Below are calculated values of density, mean nearest-neighbour distance and lattice parameter b for 8 crystals of space group I2_12_12_1 that contain phosphorus. The calculations used r2SCAN in the unnamed code.

| crystal | density (g/cm³) | mean nearest-neighbour distance (Å) | b (Å) |
|---|---|---|---|
| CdGeAsP | 5.07 | 2.428 | 5.91 |
| MgPbAsP | 5.04 | 2.588 | 6.10 |
| MgSiAsP | 2.98 | 2.359 | 5.85 |
| ZnSnSbP | 5.21 | 2.509 | 5.98 |
| CdAsP | 5.06 | 2.426 | 7.63 |
| CdSiAsP | 4.54 | 2.369 | 5.84 |
| MgGeAsP | 3.61 | 2.418 | 5.90 |
| MgSnAsP | 3.93 | 2.557 | 6.03 |

The lattice parameter b and the mean nearest-neighbour distance tend to rise together. Some crystals do not follow this. CdAsP and ZnSnSbP do not fit the tendency. The lattice parameter b is 7.63 Å for CdAsP and 5.98 Å for ZnSnSbP. The mean nearest-neighbour distance is 2.426 Å for CdAsP and 2.509 Å for ZnSnSbP, so the mean nearest-neighbour distance of CdAsP is smaller. The mean nearest-neighbour distance ranges from 2.359 Å for MgSiAsP to 2.588 Å for MgPbAsP.